For this exercise we took 15 films that contain titanium and calculated their mean nearest-neighbour distance and surface energy with MACE-MPA-0, using MACE. The results are in the table.

| crystal | crystal structure | film | mean nearest-neighbour distance (Å) | surface energy (J/m²) |
|---|---|---|---|---|
| HfTiC2(11-20) | R-3m | 6.4 Å | 2.0677 | 3.15 |
| HfTiCN(11-20) | R-3m | 6.3 Å | 2.0462 | 2.83 |
| TiCrC2(11-20) | R-3m | 8.8 Å | 1.9924 | 2.72 |
| TiN(110) | rock salt | 17.8 Å | 2.0869 | 2.58 |
| TiC(001) | rock salt | 10.8 Å | 2.1147 | 2.15 |
| TiTaRu2(100) | Pmma | 8.8 Å | 2.6394 | 2.00 |
| Ti2Ni2SiGe(100) | Pmn2_1 | 3.7 Å | 2.3706 | 1.91 |
| HfTiO4(100) | C2/m | 12.2 Å | 1.9188 | 1.46 |
| TiPd3(111) | Cu3Au type | 4.5 Å | 2.5370 | 1.40 |
| ZrHfTiN3(010) | Imm2 | 4.5 Å | 2.1571 | 1.36 |
| TiO(11-20) | WC type | 4.2 Å | 2.0072 | 1.36 |
| TiGe2(010) | Fddd | 6.4 Å | 2.6345 | 1.35 |
| LaTiO3(100) | Pnma | 11.2 Å | 2.0628 | 0.98 |
| TiNbO4(010) | Pnc2 | 7.0 Å | 1.8987 | 0.96 |
| CaTi2O5(010) | Pmmn | 5.9 Å | 1.8937 | 0.64 |

We also compared the mean nearest-neighbour distance with the surface energy, but in this table the two showed no clear relation.